# Crystals that contain cobalt, with degree of spin polarisation near the Fermi level and density of states near the Fermi level

Below are 6 crystals that contain cobalt, each with its degree of spin polarisation near the Fermi level and density of states near the Fermi level as calculated with PBEsol in GPAW 26.7.0. All structures were first relaxed with r2SCAN. The calculations here then started from them.

| crystal | degree of spin polarisation (%) | DOS within 0.2 eV of the Fermi level (states/eV per atom) |
|---|---|---|
| CoCu7 (P-6m2) | 54 | 0.75 |
| Ba2CoWO6 (Fm-3m) | 100 | 0.47 |
| MnCo2Ge (Heusler) | 95 | 0.33 |
| CoWPb2O6 (Fm-3m) | 100 | 0.44 |
| CoCu2Sn (Heusler) | 48 | 0.82 |
| Co2ReGe (Heusler) | 47 | 1.76 |

Crystals with a higher density of states near the Fermi level mostly have a lower degree of spin polarisation near the Fermi level. Compare Ba2CoWO6 and MnCo2Ge. The density of states near the Fermi level of Ba2CoWO6 is higher, 0.47 states/eV per atom against 0.33 states/eV per atom, but its degree of spin polarisation near the Fermi level is higher: 100 % against 95 %.